**Table: defect formation energy, maximum shift of a host atom and maximum gap near the Fermi level of point defects in crystals that contain silicon**

The table below gives the defect formation energy, maximum shift of a host atom and maximum gap near the Fermi level of 16 point defects in crystals that contain silicon, all calculated with PBE in Quantum ESPRESSO 7.5.

```
crystal    crystal structure                                                       defect  defect formation energy (eV)  max. shift of a host atom (Å)  max. gap near the Fermi level (eV)
Si3Ge3N8                R-3m          N vacancy (next to 3 Ge and 1 Si), cell of 27 atoms                         3.301                            0.0                                0.97
SiC                     P3m1                    C vacancy (site 5 of 5), cell of 39 atoms                         3.462                            0.0                                0.81
Si3GeO8                 Cmmm            Ge-on-Si antisite (site 1 of 2), cell of 24 atoms                         3.254                            0.1                                3.46
Ge2SiN4               P2_1/m            Si-on-Ge antisite (site 1 of 2), cell of 28 atoms                        -2.385                            0.1                                2.70
SiGeO4                  Cmmm          O vacancy (next to 2 Ge and 1 Si), cell of 23 atoms                         4.335                            0.2                                1.99
Si3Sn                    R3m  Sn-on-Si antisite (next to 3 Si and 1 Sn), cell of 28 atoms                        -0.653                            0.2                                0.23
Si2GeN4                   Pm                   Ge vacancy (site 2 of 2), cell of 27 atoms                         8.601                            0.2                                2.85
HfSiC2                  P3m1          C vacancy (next to 1 Hf and 3 Si), cell of 31 atoms                         1.775                            0.2                                0.28
Si3N4                   P31c                            Si interstitial, cell of 29 atoms                         8.343                            0.3                                1.88
Zr2SiGeO8                I-4            Si-on-Zr antisite (site 2 of 2), cell of 24 atoms                         5.410                            0.4                                2.79
Si                   diamond                             O interstitial, cell of 55 atoms                        -2.374                            0.4                                0.68
TiSiO4                   I-4                            Li interstitial, cell of 25 atoms                        -0.021                            0.5                                3.83
SiO2                P4_2/mnm                             O interstitial, cell of 25 atoms                         5.540                            0.6                                5.07
Mg4SiGeO8               P3m1                             O interstitial, cell of 29 atoms                         1.853                            0.9                                3.08
SiGe3O8                   C2                            Ge interstitial, cell of 25 atoms                         1.911                            1.6                                2.58
Si3Pb2C5                  C2                            Pb interstitial, cell of 31 atoms                         9.002                            2.2                                0.22
```

The defect formation energy does not follow the maximum shift of a host atom in any clear way in this set.